### Worked example with point defects in crystals that contain germanium: change in volume per atom and distance to the site's neighbours

Here we look at 19 point defects in crystals that contain germanium. For each one, the table gives the change in volume per atom and distance to the site's neighbours as calculated with PET-OMat-S using UPET.

| crystal | crystal structure | defect | change in volume (%) | mean distance to neighbours (Å) |
|---|---|---|---|---|
| BaGe2PbO6 | P4/mmm | 25% Al | -0.999 | 1.9867 |
| Si5GeSnC5 | R3 | P-doped, cell of 24 atoms | -0.518 | 1.8247 |
| GeSnTeSe | Pmm2 | 12.5% Cu, −0.75% biaxial strain in the (001) plane | -0.375 | 2.6696 |
| WMoSi2Ge2 | P4mm | 12.5% Ga | -0.014 | 2.6867 |
| GeSn7 | P-43m | P-doped, cell of 32 atoms | 0.021 | 2.7000 |
| Ga2GeS | I-42d | As-doped, cell of 32 atoms | 0.353 | 2.5036 |
| Si3GeO8 | P2/m | N-doped, cell of 48 atoms | 0.382 | 1.8244 |
| GeSn | P3m1 | Sb-doped, cell of 24 atoms | 0.589 | 2.8091 |
| Ti4Si3Ge | Pmmm | 6.25% Nb | 0.689 | 2.8192 |
| Ge | P6_3/mmc | In-doped, −2% biaxial strain in the (0001) plane, cell of 36 atoms | 0.715 | 2.5807 |
| MgSc2GeO6 | P2_1/c | N-doped, cell of 40 atoms | 0.769 | 2.1246 |
| Si2Ge7Sn | R3m | 25% Ga | 0.915 | 2.5098 |
| Ge2N2O | Cmc2_1 | 4.17% P | 0.947 | 2.2634 |
| Si2Ge3SnN8 | Imm2 | B-doped, cell of 28 atoms | 1.021 | 2.0564 |
| Si4GeC3 | Amm2 | 8.33% B | 1.121 | 2.0184 |
| GeS | R3m | Bi-doped, −3% biaxial strain in the (0001) plane, cell of 32 atoms | 1.725 | 2.7452 |
| GeNi2O4 | spinel | Pd-doped, cell of 28 atoms | 2.152 | 2.1792 |
| Ti2SiGe | C2/m | 14.3% In | 2.201 | 2.9166 |
| Hf3Ge3N8 | P-6 | Bi-doped, cell of 28 atoms | 3.877 | 2.2093 |

Among these crystals, Ti2SiGe with 14.3% In has the largest distance to the site's neighbours (2.9166 Å). The smallest value, 1.8244 Å, is found for N-doped Si3GeO8. Within this table, knowing the change in volume per atom of a crystal does not help to predict its distance to the site's neighbours in any clear way. Here is another way to group the data. Taking only the 5 crystals that contain oxygen, the mean distance to the site's neighbours is 2.0757 Å. All the others give 2.5035 Å.